The table lists the density of states near the Fermi level and surface energy of 11 films that contain hafnium, calculated with PBE in Quantum ESPRESSO 7.5.

```
crystal,crystal structure,film,DOS within 0.2 eV of the Fermi level (states/eV per atom),surface energy (J/m²)
HfTiGe2(010),Amm2,3.8 Å,1.2,1.656
HfTiN(010),Pmn2_1,10.4 Å,0.9,2.691
YHfCoNi(010),Pmc2_1,15.4 Å,0.8,1.422
HfTiSi2(010),P2_1/m,3.7 Å,0.7,1.885
HfPdBi(110),I4mm,14.3 Å,0.7,0.987
HfMoN2(11-20),P-6m2,7.5 Å,0.7,1.393
Hf2TiN3(110),I4/mmm,4.5 Å,0.5,1.433
Hf3N2(11-20),R-3m,11.3 Å,0.5,2.403
HfTiSi4(110),F222,6.4 Å,0.5,2.052
Hf2CN(010),Pmmn,4.6 Å,0.4,1.753
HfNbC2(010),Pmmn,6.9 Å,0.3,1.498
```

No consistent trend links the surface energy to the density of states near the Fermi level here.